### Maximum zone-centre phonon frequency without LO shift, band gap and minimum optical phonon frequency computed for crystals that contain cadmium

The following table gives calculated maximum zone-centre phonon frequency without LO shift, band gap and minimum optical phonon frequency for 9 crystals that contain cadmium. The calculations used PBEsol and were carried out with the unnamed code.

| crystal | structure | max. phonon at Γ, no LO shift (cm⁻¹) | band gap (eV) | min. optical phonon at Γ (cm⁻¹) |
|---|---|---|---|---|
| ZrAlCd2 | Heusler | 184.39 | 0.0 | 118.55 |
| Cd2AsCl | R3m | 212.48 | 0.0 | 27.72 |
| CdS | NiAs type | 263.67 | 0.7 | 59.48 |
| RbCd4P3 | R-3m | 269.72 | 0.0 | 39.20 |
| BeCd5Te4Se2 | P3m1 | 452.25 | 0.3 | 19.73 |
| TaCd2N3 | C2/m | 663.10 | 1.1 | −99.78 |
| La2TiCdO6 | Fm-3m | 829.42 | 1.9 | −284.48 |
| CdCu2SiO4 | Ama2 | 899.53 | 0.0 | −32.32 |
| KLuCdH6 | P3m1 | 1434.42 | 0.6 | −828.79 |

The maximum zone-centre phonon frequency without LO shift ranges from 184.39 cm⁻¹ for ZrAlCd2 to 1434.42 cm⁻¹ for KLuCdH6. Crystals with a higher minimum optical phonon frequency tend to have a lower maximum zone-centre phonon frequency without LO shift, although the relation is not strict. One case that departs from this is CdS, whose minimum optical phonon frequency of 59.48 cm⁻¹ exceeds the 27.72 cm⁻¹ of Cd2AsCl, while its maximum zone-centre phonon frequency without LO shift of 263.67 cm⁻¹ is higher than the 212.48 cm⁻¹ of Cd2AsCl. Phonon frequencies are listed with imaginary values shown as negative numbers. Any such value means that the structure, as given, is not stable.